## Sheets that contain germanium: band gap and ionisation energy

The table lists the band gap and ionisation energy of 7 sheets that contain germanium. All values were calculated with LDA in GPAW 26.7.0. Structures were not relaxed in this step. They had been relaxed beforehand with rev-vdW-DF2.

| crystal | form | band gap (eV) | ionisation energy (eV) |
|---|---|---|---|
| GeC | single layer | 2.0 | 5.02 |
| Ge2IN | 2 layers | 0.8 | 5.31 |
| Ge4TeSe3 | single layer | 1.0 | 4.70 |
| GeBi2Te4 | parallel, Te over Te | 0.8 | 5.31 |
| GeSnTeSe | 2 layers | 0.6 | 4.90 |
| GeSnBi4Te8 | single layer | 0.7 | 5.00 |
| Ge2Bi3SbTe8 | 2 layers | 0.5 | 5.04 |

The band gap and the ionisation energy show no clear relation in this table. Split the table into the 3 crystals that contain bismuth and the others. The mean band gap is 0.7 eV in the first group. It is 1.1 eV in the second. No crystal in the table exceeds the band gap of GeC, which is 2.0 eV. None falls below that of Ge2Bi3SbTe8, which is 0.5 eV.